Reading a table of longitudinal speed of sound and Young's modulus for crystals of four elements

Each row of the table is one of 17 crystals of four elements, and the columns give the longitudinal speed of sound and Young's modulus. These values were obtained by calculation with PET-MAD-S 1.6 in UPET 0.3.1.

| crystal | structure | longitudinal speed of sound (km/s) | Young's modulus (GPa) |
|---|---|---|---|
| InAuPd2Sn | P3m1 | 3.6 | 79 |
| Cs2Na2TeS | P4mm | 2.9 | 26 |
| CsRbSCl6 | P4/nmm | 2.9 | 22 |
| Zn2Cd4Te5Se | Pmm2 | 3.4 | 45 |
| NbInSi2O8 | I-4m2 | 8.3 | 255 |
| CsRbSCl6 | P4_2/mmc | 2.8 | 20 |
| NbV8MoSi6 | I-42m | 7.6 | 281 |
| In4SbP2N | Cm | 4.4 | 79 |
| LaSc2S4Br | P4/mmm | 4.9 | 42 |
| CdSnBiSb | I2_12_12_1 | 3.1 | 44 |
| Cu2AgAu3Sn2 | Pm | 3.1 | 45 |
| Zn3HgTe2Se2 | P3m1 | 3.5 | 56 |
| Ti3VWSi3 | P6_322 | 6.8 | 261 |
| ZnSnAsP | I2_12_12_1 | 4.7 | 90 |
| RbKTiCl6 | F-43m | 3.1 | 20 |
| Al2In4As3N3 | P3m1 | 4.8 | 82 |
| Hf4Te3SeS4 | R3m | 3.3 | 60 |

In this table, longitudinal speed of sound and Young's modulus tend to move in the same direction, with a higher longitudinal speed of sound in most cases pairing with a higher Young's modulus. LaSc2S4Br and Hf4Te3SeS4 run against this tendency. LaSc2S4Br has the higher longitudinal speed of sound of the two (4.9 km/s and 3.3 km/s), while its Young's modulus is lower (42 GPa and 60 GPa). A mean longitudinal speed of sound of 7.6 km/s for the 3 crystals that contain silicon stands against 3.6 km/s for all the others.

Keep in mind that such calculations cannot show whether every one of these crystals can be made, and some are known only on paper.